Crystals that contain iron: formation energy and net spin moment per atom

So far, 17 crystals that contain iron have been calculated with PBE in Quantum ESPRESSO, and their formation energy and net spin moment per atom are listed in the table.

| crystal | structure | formation energy (eV/atom) | net moment per atom (μB) |
|---|---|---|---|
| Fe3Co2 | R-3m | -0.030 | 2.27 |
| Fe2CoNi2Pd2Pt | Pmmm | -0.089 | 1.30 |
| Mn3FeNi4 | Cmmm | -0.021 | 2.08 |
| Cr4FeCoB4 | P4/m | -0.401 | 0.23 |
| FeNi9PdPt | P4mm | -0.050 | 0.77 |
| MnFe2CoNi8 | C2/m | -0.089 | 1.29 |
| MnFe2CoNi8 | Pmm2 | -0.100 | 1.30 |
| SrMnFeSbO6 | R3 | -1.717 | 0.80 |
| Fe2CoNi | I-4m2 | -0.017 | 1.90 |
| FeCoPt | Imm2 | -0.098 | 1.66 |
| FeCo | C2/m | -0.019 | 2.20 |
| Fe2CoPt3Rh2 | Pmm2 | -0.155 | 1.20 |
| Ti2FeNiO6 | R3 | -2.133 | 0.60 |
| FePtB | Fmmm | -0.048 | 0.85 |
| Fe3Pt | Cu3Au type | -0.087 | 2.15 |
| Fe4CoNi2Cu | P4/mmm | 0.013 | 1.67 |
| MnFe2Ni8Pd | P4mm | -0.104 | 1.20 |

Where the net spin moment per atom is larger, the formation energy is usually higher too. For MnFe2CoNi8 (Pmm2) and FeNi9PdPt, things go the other way: MnFe2CoNi8 (Pmm2) leads in net spin moment per atom with 1.30 μB against 0.77 μB, but its formation energy is lower, at -0.100 eV/atom compared with -0.050 eV/atom. One more exception appears for FeCoPt and FePtB. Even though FeCoPt has the larger net spin moment per atom, 1.66 μB versus 0.85 μB for FePtB, the formation energy of FeCoPt is lower, with -0.098 eV/atom versus -0.048 eV/atom. Among these crystals, Fe3Co2 has the largest net spin moment per atom (2.27 μB) and Cr4FeCoB4 the smallest (0.23 μB).